**Computed density of states near the Fermi level and work function for sheets that contain sulfur**

Here we look at 6 sheets that contain sulfur. For each one, PBE calculations in Quantum ESPRESSO gave the density of states near the Fermi level and work function shown in the table. Before these calculations, the structures had been relaxed with a different method, PBE+D3(BJ).

| crystal | form | DOS within 0.2 eV of the Fermi level (states/eV per atom) | work function (eV) |
|---|---|---|---|
| TaMoS4 | single layer | 0.4 | 5.9 |
| NbWS4 | 2 layers | 0.5 | 5.9 |
| ZrMo2S6 | 2 layers | 0.6 | 6.0 |
| TaS2 | parallel, S over a deeper S | 0.5 | 5.1 |
| VS2 | 2 layers | 0.7 | 5.5 |
| ReWS4 | single layer | 0.5 | 4.4 |

Start with the extremes: the work function is largest for ZrMo2S6, at 6.0 eV, and smallest for ReWS4, at 4.4 eV. In this table, work function and density of states near the Fermi level show no clear relation.